For 12 crystals that contain scandium, the elastic constant C33 and formation energy given below were calculated at the MACE-MPA-0 level using MACE.

```
crystal        structure  C33 (GPa)  formation energy (eV/atom)
Lu2ScAlO6             R3        244                      -3.537
Lu4ScAl2GaO12         R3        253                      -3.327
Sc3NO3              R-3m        259                      -3.078
Sc2TiSbO6             R3        179                      -2.875
Sc2PbB2O7            R32        148                      -2.773
ScSbO4          I4_1/amd        305                      -2.261
YScN2           I4_1/amd        373                      -1.792
Sc2PBr3           P4/mmm        163                      -1.404
ScPbSe2I           I-4m2         65                      -1.008
ScInN2            P4/mmm        307                      -0.803
Sc2CoSn           P4/mmm        117                      -0.465
Sc2Zr2GaIn         P-6m2        188                      -0.323
```

Within this set, the formation energy shows no consistent dependence on the elastic constant C33. For the 3 crystals that contain nitrogen, the elastic constant C33 averages 313 GPa. The remaining crystals average 185 GPa. Of all entries, the elastic constant C33 is highest for YScN2, at 373 GPa, and lowest for ScPbSe2I, at 65 GPa.